Results for crystals of space group R3 that contain selenium: effective electron mass and band gap

For this table we calculated the effective electron mass and band gap of 9 crystals of space group R3 that contain selenium, using PBEsol as implemented in VASP. The mean atomic mass is not a calculated result. It follows directly from the formula.

```
crystal	electron mass (mₑ)	band gap (eV)	mean atomic mass (u)
Li2ZrSeO6	0.86	2.3	28.0
Al2Se3	0.18	1.1	58.2
Zn6TeSeS4	0.15	1.4	60.6
K6NbVSe8	1.22	1.3	63.1
Cd3SeS2	0.09	0.8	80.1
Cd6TeSeS4	0.09	0.7	84.1
Cd3Se2S	0.07	0.6	87.9
Cd6TeSe5	0.05	0.5	99.7
ZrCdAu6Se6	0.20	0.4	132.8
```

The mean atomic mass mostly runs against the band gap: when the band gap is larger, the mean atomic mass is usually lower. The trend does not hold for Zn6TeSeS4 and Al2Se3. Zn6TeSeS4 has a larger band gap than Al2Se3 (1.4 eV and 1.1 eV). Its mean atomic mass of 60.6 u is still higher than the 58.2 u of Al2Se3. As is usual for PBEsol, the calculated band gaps are likely somewhat smaller than measured ones.